Calculated Young's modulus and elastic constant C11 of crystals that contain phosphorus

This page gives calculated Young's modulus and elastic constant C11 for 10 crystals that contain phosphorus. The calculations were done in MACE at the MACE-MPA-0+D3(BJ) level.

```
crystal	structure	Young's modulus (GPa)	C11 (GPa)
CsCdP3O6	R3	38.45	37
GePTe3	R-3	35.73	58
Bi4P2Se3	P-3m1	41.54	73
InP	zinc blende	75.06	95
GaP	zinc blende	102.12	119
Ga5SbAs2P2	R3m	89.74	121
AlP	zinc blende	114.72	135
GaBP2	P3m1	125.82	140
GaBSbP	P3m1	103.49	152
Al2PN	P3m1	119.80	172
```

Of all crystals in the table, GaBP2 has the highest Young's modulus (125.82 GPa) and GePTe3 the lowest Young's modulus (35.73 GPa). On the whole, the Young's modulus and the elastic constant C11 go up together: a higher Young's modulus tends to come with a higher elastic constant C11. CsCdP3O6 and GePTe3 go the other way. Although the Young's modulus of CsCdP3O6 (38.45 GPa) is higher than that of GePTe3 (35.73 GPa), the elastic constant C11 of CsCdP3O6 (37 GPa) is lower than that of GePTe3 (58 GPa). Down the group, the Young's modulus drops step by step: AlP 114.72 GPa, GaP 102.12 GPa, InP 75.06 GPa. Crystals that contain gallium (4 of them) have a mean Young's modulus of 105.29 GPa, compared with 70.88 GPa for the others.